# Films with (11-20) faces that contain nitrogen compared by mean nearest-neighbour distance, surface energy, work function and density of states near the Fermi level

This table covers 17 films with (11-20) faces that contain nitrogen. Its columns give the mean nearest-neighbour distance, surface energy, work function and density of states near the Fermi level, computed with PBEsol using VASP.

```
crystal          crystal structure    film  mean nearest-neighbour distance (Å)  surface energy (J/m²)  work function (eV)  DOS within 0.2 eV of the Fermi level (states/eV per atom)
Ti4CN3(11-20)                 R-3m   6.0 Å                                 2.00                  3.238               3.615                                                      0.499
HfTiN2(11-20)                P-6m2   6.0 Å                                 2.02                  2.255               3.965                                                      0.514
TiWN(11-20)                   P3m1   4.5 Å                                 1.98                  2.944               3.427                                                      0.662
MoN(11-20)                 WC type   8.5 Å                                 2.11                  2.220               4.393                                                      0.625
TiWN2(11-20)                 P-6m2   7.1 Å                                 2.07                  3.173               4.326                                                      0.677
ZrMoN2(11-20)                P-6m2   6.0 Å                                 2.06                  1.932               3.687                                                      0.917
TiMoN2(11-20)                P-6m2   3.5 Å                                 1.96                  1.569               3.740                                                      0.567
WN(11-20)                  WC type  11.4 Å                                 2.14                  2.066               4.534                                                      0.507
HfMoN2(11-20)                P-6m2   7.4 Å                                 2.09                  1.773               3.977                                                      0.670
HfWCN(11-20)                  P3m1   7.4 Å                                 2.10                  3.055               4.238                                                      0.540
NbVCN(11-20)                  P3m1   7.2 Å                                 2.01                  2.912               3.982                                                      0.811
TiNb3CN3(11-20)                R3m   6.2 Å                                 2.03                  2.781               3.659                                                      0.546
TiVCN(11-20)                   R3m   7.4 Å                                 1.96                  3.125               3.776                                                      0.544
TiAlN2(11-20)                 P3m1   9.5 Å                                 1.88                  1.786               3.227                                                      0.410
WMoN2(11-20)                 P-6m2   8.5 Å                                 2.11                  2.148               4.482                                                      0.517
TaNbCN(11-20)                 P3m1   7.5 Å                                 2.10                  3.386               4.241                                                      0.659
HfNbCN(11-20)                 P3m1   6.2 Å                                 2.09                  3.342               3.855                                                      0.594
```

The work function and the mean nearest-neighbour distance tend to move together. A larger work function usually comes with a larger mean nearest-neighbour distance. There can be exceptions. Compare NbVCN(11-20) with ZrMoN2(11-20). The work function is 3.982 eV for NbVCN(11-20) and 3.687 eV for ZrMoN2(11-20). The mean nearest-neighbour distance is 2.01 Å for NbVCN(11-20) and 2.06 Å for ZrMoN2(11-20). So here the trend breaks, since the mean nearest-neighbour distance of NbVCN(11-20) is smaller. One more exception involves TiVCN(11-20) and TiNb3CN3(11-20). On work function, TiVCN(11-20) is ahead with the larger value: 3.776 eV against 3.659 eV. On mean nearest-neighbour distance, though, TiVCN(11-20) comes out smaller: 1.96 Å against 2.03 Å. In the table, WN(11-20) has the largest mean nearest-neighbour distance. That value is 2.14 Å. At the other end sits TiAlN2(11-20), with 1.88 Å.